For 8 crystals that contain molybdenum, the formation energies were calculated with LDA, using VASP 6.6.1, and are collected in the table that follows. It should be kept in mind that the mean atomic mass follows from the formula alone and is not a computed result.

```
crystal     structure  formation energy (eV/atom)  mean atomic mass (u)
Ta3Co7Mo3         R3m                     -0.2516                  95.6
TaNbW2Mo2        Aem2                     -0.0820                 138.9
CuPtMo2          Pmm2                     -0.0792                 112.6
Nb3AlPtMo3       Pmm2                     -0.2578                  98.6
MoTeSe            R3m                     -0.4828                 100.8
Hf2WMoO10          Pm                     -2.9209                  56.9
Ta2NbMoO8        Cmm2                     -2.8240                  56.6
Hf2Mo2C3N         R3m                     -0.7697                  74.9
```

The formation energy is highest for CuPtMo2, which reaches -0.0792 eV/atom, and lowest for Hf2WMoO10, which has -2.9209 eV/atom. On the whole, crystals with a higher formation energy also have a higher mean atomic mass. Consider, as a counterexample, Ta3Co7Mo3 and MoTeSe. The formation energy is -0.2516 eV/atom for Ta3Co7Mo3 and -0.4828 eV/atom for MoTeSe, whereas the mean atomic mass is 95.6 u and 100.8 u, so the mean atomic mass of Ta3Co7Mo3 is lower despite its higher formation energy.

These calculations say nothing about whether all of the crystals can be made. Some are purely hypothetical and exist only on paper.